Results for crystals of space group Cm: density and volume per atom

VASP calculations at the PBE level provide the density and volume per atom listed here for 14 crystals of space group Cm. Unlike the other columns, the mean atomic mass comes directly from the formula. Calculations of this kind do not show whether all of these crystals can be made, and some of them exist only on paper.

```json
[
  {"crystal": "Al2SbP", "density (g/cm³)": 3.42, "mean atomic mass (u)": 51.7, "volume per atom (Å³)": 25.1},
  {"crystal": "Mg4Te3Se", "density (g/cm³)": 3.58, "mean atomic mass (u)": 69.9, "volume per atom (Å³)": 32.4},
  {"crystal": "Si7Ge3Sn2", "density (g/cm³)": 3.83, "mean atomic mass (u)": 54.3, "volume per atom (Å³)": 23.5},
  {"crystal": "YAl2N3", "density (g/cm³)": 3.98, "mean atomic mass (u)": 30.8, "volume per atom (Å³)": 12.8},
  {"crystal": "Si7Ge3Sn3C", "density (g/cm³)": 4.16, "mean atomic mass (u)": 55.9, "volume per atom (Å³)": 22.3},
  {"crystal": "B6SbN5", "density (g/cm³)": 4.34, "mean atomic mass (u)": 21.4, "volume per atom (Å³)": 8.2},
  {"crystal": "AlIn4As4P", "density (g/cm³)": 4.89, "mean atomic mass (u)": 81.7, "volume per atom (Å³)": 27.8},
  {"crystal": "ScAlGa4N6", "density (g/cm³)": 5.00, "mean atomic mass (u)": 36.2, "volume per atom (Å³)": 12.0},
  {"crystal": "AlGa6Sb7", "density (g/cm³)": 5.12, "mean atomic mass (u)": 92.7, "volume per atom (Å³)": 30.1},
  {"crystal": "Cd12Te2Se9S", "density (g/cm³)": 5.33, "mean atomic mass (u)": 97.8, "volume per atom (Å³)": 30.5},
  {"crystal": "Ga2InSb3", "density (g/cm³)": 5.33, "mean atomic mass (u)": 103.3, "volume per atom (Å³)": 32.1},
  {"crystal": "AlGa5SbN5", "density (g/cm³)": 5.42, "mean atomic mass (u)": 47.3, "volume per atom (Å³)": 14.5},
  {"crystal": "Al3In5N8", "density (g/cm³)": 5.77, "mean atomic mass (u)": 47.9, "volume per atom (Å³)": 13.8},
  {"crystal": "ZnHgTeS", "density (g/cm³)": 6.30, "mean atomic mass (u)": 106.4, "volume per atom (Å³)": 28.1}
]
```

Volume per atom and mean atomic mass tend to rise together here: a higher mean atomic mass mostly comes with a larger volume per atom. One exception is ZnHgTeS: its mean atomic mass is higher than that of Mg4Te3Se (106.4 u against 69.9 u), yet its volume per atom is smaller (28.1 Å³ against 32.4 Å³).

A further exception is Si7Ge3Sn3C: its mean atomic mass of 55.9 u is higher than the 51.7 u of Al2SbP, yet its volume per atom, 22.3 Å³, is smaller than that of Al2SbP (25.1 Å³). With 32.4 Å³, Mg4Te3Se has the largest volume per atom listed, while B6SbN5 has the smallest at 8.2 Å³.